# Comparing change in volume per atom and maximum gap near the Fermi level in point defects in crystals that contain aluminium

Each row of the table is one of 8 point defects in crystals that contain aluminium, and the columns give the change in volume per atom and maximum gap near the Fermi level. These numbers were not measured but calculated, with PBE in VASP 6.6.1.

| crystal | crystal structure | defect | change in volume (%) | max. gap near the Fermi level (eV) |
|---|---|---|---|---|
| AlCuO2 | P6_3/mmc | Hg-doped, cell of 32 atoms | 6.46 | 1.2 |
| Sc5AlN6 | C2/m | Se-doped, cell of 24 atoms | 6.07 | 0.2 |
| Sc3AlN4 | R-3m | 16.7% Cd | 2.83 | 0.5 |
| Sc4AlN5 | R-3m | In-doped, cell of 40 atoms | 2.20 | 0.3 |
| AlGa2InO6 | R3 | Mg-doped, cell of 40 atoms | 1.65 | 2.4 |
| Sc2AlN3 | Immm | 6.67% C | 0.78 | 0.3 |
| Al3Ga2N5 | R-3m | 25% Mg | 0.77 | 1.6 |
| Sc3Al2N5 | R-3m | 11.1% Hf | 0.13 | 0.4 |

The maximum gap near the Fermi level and the change in volume per atom show no clear connection in these results. Of all the crystals in the table, Mg-doped AlGa2InO6 has the largest maximum gap near the Fermi level, at 2.4 eV, and Se-doped Sc5AlN6 has the smallest maximum gap near the Fermi level, at 0.2 eV.